## Electron affinity, ionisation energy and band gap across films that contain tellurium

Here are electron affinity, ionisation energy and band gap for 10 films that contain tellurium. None of these are measured. They were calculated with PBEsol in CP2K. Before these calculations, the structures had been relaxed with PBE.

```
crystal	crystal structure	film	electron affinity (eV)	ionisation energy (eV)	band gap (eV)
AlCuTe2(11-20)	R-3m	8.0 Å	3.4	5.19	1.823
Cd5Te4Se(010)	R3m	4.6 Å	3.5	5.52	1.977
CdHgTeS(11-20)	P3m1	4.5 Å	3.6	5.45	1.884
HgCdTe2(11-20)	R3m	4.7 Å	3.6	5.18	1.576
LiInTe2(110)	I-42d	4.6 Å	3.9	5.54	1.631
CdPbTe2(10-10)	R-3m	7.8 Å	4.1	4.87	0.725
Al2TeC(11-20)	R3m	5.5 Å	4.2	4.36	0.151
Sc2GeTe4(100)	I-4m2	5.9 Å	4.4	5.12	0.752
Cd6Te5Se(10-10)	P31m	20.8 Å	4.4	5.29	0.884
TeSe(100)	C2	11.0 Å	4.8	5.44	0.628
```

Electron affinity and band gap tend to move in opposite directions. Where the electron affinity is larger, the band gap is usually smaller. Cd6Te5Se(10-10) and CdPbTe2(10-10) are one exception. The electron affinity of Cd6Te5Se(10-10) is larger (4.4 eV against 4.1 eV). But its band gap is larger (0.884 eV against 0.725 eV). TeSe(100) has the largest electron affinity, at 4.8 eV. AlCuTe2(11-20) has the smallest, at 3.4 eV.